Below are 18 crystals that contain silver with their shear modulus and elastic constant C33, as calculated in the unnamed code with PBEsol.

\begin{tabular}{lrrr}
\hline
crystal & structure & shear modulus (GPa) & C33 (GPa) \\
\hline
TaCo2Ag & P4/mmm & 109 & 316.82 \\
Co2AgMo & P4/mmm & 81 & 298.02 \\
Y2AgAuO4 & P-6m2 & 30 & 277.71 \\
NiAg & R-3m & 61 & 270.00 \\
Cu5Ag & P4/mmm & 50 & 172.62 \\
TiCoAg2 & P4mm & 38 & 143.05 \\
Zn2CuAg & P4/mmm & 34 & 132.38 \\
AlAgTe2 & P3m1 & 17 & 124.99 \\
Ca3Ag3SbP2 & P-62m & 40 & 120.74 \\
LiAg2 & CdI2 type & 26 & 114.11 \\
YAgS2 & P-42\_1m & 33 & 95.21 \\
Cu2AgAsSe4 & I-42m & 20 & 77.86 \\
Zn2AlAgTe4 & I-42m & 21 & 67.46 \\
InCd2AgSe4 & I-42m & 15 & 63.85 \\
ZnAg2GeTe4 & I-4 & 17 & 60.61 \\
AlAgSiSe4 & I-4 & 21 & 56.07 \\
Ba2Ag2BiP & P-6m2 & 26 & 55.58 \\
Mg2GaAgTe4 & I-42m & 14 & 52.79 \\
\hline
\end{tabular}

There is a rough trend that the shear modulus is higher where the elastic constant C33 is higher. AlAgTe2 and Ba2Ag2BiP do not follow this. The elastic constant C33 of AlAgTe2 is higher (124.99 GPa versus 55.58 GPa), but its shear modulus of 17 GPa is lower than the 26 GPa of Ba2Ag2BiP.